### Mean nearest-neighbour distance, density of states near the Fermi level and work function of films with (10-10) faces that contain carbon

Here we give the mean nearest-neighbour distance, density of states near the Fermi level and work function of 10 films with (10-10) faces that contain carbon. The values come from PBEsol calculations in the unnamed plane-wave code.

| crystal | crystal structure | film | mean nearest-neighbour distance (Å) | DOS within 0.2 eV of the Fermi level (states/eV per atom) | work function (eV) |
|---|---|---|---|---|---|
| LiC6(10-10) | P6/mmm | 11.2 Å | 1.51 | 0.274 | 5.5 |
| Hf2CN(10-10) | P-3m1 | 5.5 Å | 2.19 | 0.753 | 3.5 |
| Ta4V2C3(10-10) | – | 8 Å, V at the surface | 2.09 | 0.731 | 3.4 |
| Nb2AlC(10-10) | P6_3/mmc | 10.7 Å | 2.30 | 0.580 | 4.1 |
| Ti3Mo3C2N4(10-10) | – | 7 Å, C at the surface | 2.07 | 0.502 | 4.5 |
| ZrHf2C3(10-10) | P-3m1 | 8.5 Å | 2.18 | 0.631 | 3.9 |
| ZrTa2C3(10-10) | P-3m1 | 8.3 Å | 2.08 | 0.337 | 4.5 |
| Mo3P2C(10-10) | R32 | 9.4 Å | 2.24 | 0.533 | 4.4 |
| Zr2NbC2N(10-10) | P-3m1 | 11.2 Å | 2.17 | 0.374 | 3.7 |
| Zr2InC(10-10) | P6_3/mmc | 14.4 Å | 2.46 | 0.537 | 3.5 |

Crystals with a larger work function mostly have a lower density of states near the Fermi level. There are exceptions. Among the departures from this tendency is Nb2AlC(10-10). Its work function of 4.1 eV exceeds the 3.7 eV of Zr2NbC2N(10-10), whereas its density of states near the Fermi level (0.580 states/eV per atom) is higher than the 0.374 states/eV per atom found for Zr2NbC2N(10-10). The work function is largest for LiC6(10-10) (5.5 eV) and smallest for Ta4V2C3(10-10) (3.4 eV).